# Crystals of space group C2: band gap and formation energy

The table lists band gap and formation energy for 12 crystals of space group C2, calculated with PBEsol in GPAW 26.7.0. These calculations do not show whether all of these crystals can be made. Some of them exist only on paper.

\begin{tabular}{lrr}
\hline
crystal & band gap (eV) & formation energy (eV/atom) \\
\hline
CdCu2SnSe2S2 & 0.000 & -0.388 \\
HfCoNiSi2 & 0.000 & -0.811 \\
AlCuBi2P2 & 0.000 & 0.049 \\
Al3GaTe2Se2 & 0.000 & -0.232 \\
Ti2SiGe3 & 0.000 & -0.546 \\
AlGaIn4Sb2As4 & 0.000 & -0.175 \\
WC3O8 & 0.000 & -1.048 \\
Al2GaIn2As5 & 0.674 & -0.312 \\
Ga3InCd2S8 & 1.045 & -0.651 \\
Si2GeSnO8 & 3.396 & -2.115 \\
HfCdSi2O7 & 3.651 & -2.700 \\
ZrHfO4 & 4.746 & -3.168 \\
\hline
\end{tabular}

- The data show a tendency for formation energy to decrease as band gap increases: entries with a larger band gap mostly have a lower formation energy.
- Compared with HfCoNiSi2, Al2GaIn2As5 has a larger band gap (0.674 eV against 0.000 eV) but a higher formation energy (-0.312 eV/atom against -0.811 eV/atom), contrary to the tendency.
- Averaged over the 4 entries that contain oxygen, the formation energy is -2.258 eV/atom, compared with -0.383 eV/atom for the rest.
- Of all entries, AlCuBi2P2 shows the highest formation energy (0.049 eV/atom) and ZrHfO4 the lowest (-3.168 eV/atom).